Table of band gap and ionisation energy, films with (110) faces

Below are 11 films with (110) faces with their band gap and ionisation energy. Each value was computed in VASP at the PBE+D3 level. Structures come from an earlier relaxation with PBEsol.

| crystal | crystal structure | film | band gap (eV) | ionisation energy (eV) |
|---|---|---|---|---|
| Be5Sn5As4P6(110) | – | 10 Å, As at the surface | 0.3 | 4.885 |
| InN(110) | zinc blende | 14.1 Å | 0.3 | 5.182 |
| Be5Sn5Sb4P6(110) | – | 10 Å, Sb at the surface | 0.5 | 4.568 |
| BeSnP2(110) | – | 10 Å, P at the surface | 0.5 | 5.225 |
| SiGe7(110) | C2/m | 13.0 Å, H-capped | 0.6 | 4.416 |
| SiGe2Sn(110) | I-42d | 10.3 Å, H-capped | 0.9 | 4.481 |
| GaP(110) | zinc blende | 21.1 Å | 1.1 | 5.284 |
| SnC(110) | zinc blende | 7.1 Å, H-capped | 2.2 | 4.579 |
| Rb4HCl3(110) | P4/mmm | 16.2 Å | 3.0 | 3.903 |
| SiGeO4(110) | I4_1md | 4.3 Å | 3.1 | 8.669 |
| GaPO4(110) | C222_1 | 9.9 Å | 4.0 | 8.099 |

Mean band gap: 0.4 eV for the 3 crystals that contain beryllium, 1.9 eV for the others. In this set, the ionisation energy does not follow the band gap.